**Point defects in crystals that contain platinum: maximum shift of a host atom, defect formation energy and outward shift of the neighbours**

For 20 point defects in crystals that contain platinum, the maximum shift of a host atom, defect formation energy and outward shift of the neighbours were calculated with PET-MAD-S 1.6 using UPET 0.3.1, and the results are given below.

\begin{tabular}{lrrrrr}
\hline
crystal & crystal structure & defect & max. shift of a host atom (Å) & defect formation energy (eV) & mean outward shift of neighbours (Å) \\
\hline
LiAl2Pt & Heusler & Al-on-Pt antisite, cell of 32 atoms & 0.1 & 3.34 & 0.084 \\
PdPt3Si2 & Amm2 & Pd-on-Pt antisite (site 1 of 4), cell of 36 atoms & 0.0 & -0.05 & -0.013 \\
NiPd2PtSi4 & Pm & Si vacancy (site 3 of 4), cell of 31 atoms & 0.1 & 0.98 & 0.063 \\
ZrPt4MoSi6 & Pm & Pt vacancy (site 1 of 4), cell of 23 atoms & 0.1 & 3.00 & -0.003 \\
Pt2Si & P-62m & Pt vacancy (11-fold site), cell of 26 atoms & 0.4 & 0.31 & 0.028 \\
ZnAgPt2 & Pmmm & Pt-on-Zn antisite, +1\% biaxial strain in the (100) plane, cell of 32 atoms & 0.0 & 1.23 & 0.021 \\
Pt4Si3Ge & Pmc2\_1 & Si vacancy (site 2 of 3), cell of 31 atoms & 0.1 & 1.28 & 0.022 \\
ZnPt3 & Cu3Au type & Pt-on-Zn antisite, cell of 32 atoms & 0.0 & -0.06 & 0.023 \\
Cu4Pt & Immm & Pt-on-Cu antisite (next to 8 Cu and 4 Pt), cell of 35 atoms & 0.1 & 0.30 & 0.041 \\
Al3Cu3AgPt5 & P2/m & Cu vacancy (next to 4 Al and 8 Pt), cell of 23 atoms & 0.1 & 0.98 & -0.033 \\
Pt5Ru3 & C2/m & Ru-on-Pt antisite (next to 7 Pt and 5 Ru), cell of 24 atoms & 0.1 & -0.04 & -0.034 \\
LuPtBi & half-Heusler & Lu vacancy, cell of 23 atoms & 0.1 & 3.68 & 0.105 \\
Al3Pt2 & P-3m1 & Al vacancy (11-fold site), −0.8\% biaxial strain in the (0001) plane, cell of 44 atoms & 0.2 & 2.61 & -0.042 \\
Pd2Pt & P-3m1 & Pd vacancy (next to 9 Pd and 3 Pt), cell of 23 atoms & 0.1 & 1.29 & -0.029 \\
PtRh5B6 & R32 & Rh vacancy (site 2 of 2), cell of 23 atoms & 0.1 & 2.84 & 0.117 \\
Ni3Pt3Sb2 & P-4m2 & Sb vacancy (next to 8 Ni and 4 Pt), cell of 31 atoms & 0.2 & 1.61 & -0.090 \\
AlPtMo6 & Pm-3 & Al-on-Pt antisite, cell of 32 atoms & 0.0 & -0.07 & -0.003 \\
PtS & P4\_2/mmc & S vacancy, −0.75\% biaxial strain in the (001) plane, cell of 31 atoms & 0.1 & 4.38 & -0.117 \\
Pd5PtSi2Ge & Pm & Si vacancy (next to 8 Pd and 1 Pt), cell of 26 atoms & 0.2 & 2.39 & 0.034 \\
Ni3PtSi4 & R3 & Si-on-Pt antisite, cell of 32 atoms & 0.2 & 3.01 & -0.012 \\
\hline
\end{tabular}

The outward shift of the neighbours ranges from -0.117 Å for the S vacancy in PtS to 0.117 Å for the Rh vacancy in PtRh5B6. The outward shift of the neighbours does not follow the maximum shift of a host atom in any clear way for these crystals. Each defect is neutral, and its energy is calculated for atoms exchanged with the pure elements.